**The electron affinity, ionisation energy and band gap of films that contain phosphorus**

What follows is a table of 7 films that contain phosphorus together with their electron affinity, ionisation energy and band gap. The values are not measured but calculated, using revTPSS as implemented in VASP. The geometries on which these values rest were obtained earlier by relaxation with PBE.

| crystal | crystal structure | film | electron affinity (eV) | ionisation energy (eV) | band gap (eV) |
|---|---|---|---|---|---|
| Al2AsP(11-20) | R3m | 9.9 Å | 4.66 | 5.551 | 0.9 |
| Al5AsP4(100) | I-4 | 17.6 Å | 4.57 | 5.180 | 0.6 |
| InP(110) | zinc blende | 6.3 Å | 4.53 | 5.205 | 0.7 |
| MgSnP2(110) | I-42d | 4.2 Å | 4.09 | 5.749 | 1.7 |
| AlIn2AsP2(11-20) | P3m1 | 8.3 Å | 3.93 | 5.329 | 1.4 |
| Al4SbAs2P(11-20) | R3m | 4.1 Å | 3.68 | 5.654 | 2.0 |
| GaInP2(100) | Pmn2_1 | 8.1 Å | 3.65 | 5.459 | 1.8 |

The electron affinity and the band gap tend to run in opposite directions: where the electron affinity is larger, the band gap is mostly smaller. Compare Al2AsP(11-20) and Al5AsP4(100). Although the electron affinity of Al2AsP(11-20) is larger (4.66 eV against 4.57 eV), its band gap (0.9 eV) is larger than the 0.6 eV of Al5AsP4(100). Of the crystals listed, Al4SbAs2P(11-20) has the largest band gap, 2.0 eV, and Al5AsP4(100) the smallest, at 0.6 eV.